### Crystals that contain scandium: volume per atom and band gap

The table lists volume per atom and band gap for 12 crystals that contain scandium. All values were calculated with PBEsol in VASP.

| crystal | volume per atom (Å³) | band gap (eV) |
|---|---|---|
| Sc4CdPb (P-6m2) | 22.4 | 0.000 |
| ScIrAs (P-62m) | 16.2 | 0.000 |
| Sc6InSnC2 (Fm-3m) | 18.1 | 0.000 |
| YSc2AlN4 (Pmm2) | 11.4 | 0.230 |
| Y2ScAlInN5 (Imm2) | 12.3 | 0.761 |
| Sc2GaIn2N5 (Imm2) | 11.5 | 1.060 |
| Sc5In3N8 (Cmm2) | 11.7 | 1.366 |
| KScHf2O6 (P4/mmm) | 13.0 | 1.795 |
| ScGa2N3 (P3m1) | 12.3 | 2.019 |
| ScAl3In2N6 (P31m) | 12.7 | 2.136 |
| Cs2ScAgCl6 (Fm-3m) | 27.5 | 3.159 |
| BaSc2ZrO6 (Pmc2_1) | 12.6 | 3.232 |

The volume per atom is largest for Cs2ScAgCl6 (27.5 Å³) and smallest for YSc2AlN4 (11.4 Å³). Here the volume per atom says little about the band gap. No clear trend is seen.